For 7 crystals of space group Fm-3m that contain oxygen, the lattice parameter a, effective electron mass, effective hole mass and band gap were calculated with SCAN using VASP. The values are given below.

```
crystal,a (Å),electron mass (mₑ),hole mass (mₑ),band gap (eV)
LaTaSn2O6,8.58,0.3,0.472,1.5
ScTaSn2O6,8.09,0.3,0.408,2.2
NiWPb2O6,7.90,2.2,0.682,2.3
HfTiPb2O6,8.02,0.8,0.461,2.8
Sr2ZrPbO6,8.38,0.4,1.297,2.9
Sr2ZrHfO6,8.24,0.5,1.259,4.1
Sr2ZrSnO6,8.20,0.4,1.218,4.9
```

Where a crystal has a larger band gap than another, its effective hole mass is in most cases larger as well. A counterexample is given by Sr2ZrSnO6 and Sr2ZrPbO6. Although Sr2ZrSnO6 has the larger band gap (4.9 eV against 2.9 eV), a smaller effective hole mass is obtained for it (1.218 mₑ against 1.297 mₑ).

Not all of these crystals are necessarily accessible in practice. Such calculations cannot show this, and some of the structures are hypothetical.